The table below lists the band gaps of 11 crystals that contain oxygen, calculated with PBEsol in Quantum ESPRESSO 7.5. The geometries come from an earlier relaxation with PBE. Note the mean atomic mass column: it comes straight from the formula rather than from the calculations.

| crystal | mean atomic mass (u) | band gap (eV) |
|---|---|---|
| BaSrHf2O6 (Imm2) | 67.8 | 3.876 |
| Mg2TiO4 (Imma) | 22.9 | 2.629 |
| CdAl2O4 (spinel) | 32.9 | 2.554 |
| Na2TaNbO6 (Fm-3m) | 41.6 | 1.871 |
| LiNbAgSbO6 (R3) | 42.5 | 1.536 |
| WO3 (P6/mmm) | 58.0 | 0.585 |
| Sr2MnCrO6 (P4/mmm) | 37.8 | 0.000 |
| MgCd4O5 (R-3m) | 55.4 | 0.000 |
| LiNbSO (Pm) | 37.0 | 0.000 |
| ZnSnO2 (P-6m2) | 54.0 | 0.000 |
| CuO (rock salt) | 39.8 | 0.000 |

Knowing the mean atomic mass of a crystal in this table tells us little about its band gap.